Mean nearest-neighbour distance and density of states near the Fermi level for a set of crystals that contain nickel

This table holds 8 crystals that contain nickel. The mean nearest-neighbour distance and density of states near the Fermi level shown for each were calculated with SOGGA in VASP.

| crystal | structure | mean nearest-neighbour distance (Å) | DOS within 0.2 eV of the Fermi level (states/eV per atom) |
|---|---|---|---|
| NiSe | NiAs type | 2.4532 | 0.59 |
| Al4CoNi2Cu | Pmmm | 2.4705 | 0.48 |
| CoNi3 | Cu3Au type | 2.4416 | 1.51 |
| TaVNi6 | Pmm2 | 2.4483 | 0.76 |
| Al4CoNi2Ir | Pmmm | 2.4769 | 0.45 |
| TiNiGe | P-62m | 2.4434 | 0.66 |
| NiCu2Sn | Amm2 | 2.5580 | 0.43 |
| AlGaNi2 | Heusler | 2.4759 | 0.42 |

On the whole, mean nearest-neighbour distance falls as density of states near the Fermi level rises in this table, though not in every case. Compare TaVNi6 with TiNiGe: with density of states near the Fermi level values of 0.76 states/eV per atom and 0.66 states/eV per atom, the density of states near the Fermi level of TaVNi6 is higher. Its mean nearest-neighbour distance, however, is larger, at 2.4483 Å against 2.4434 Å.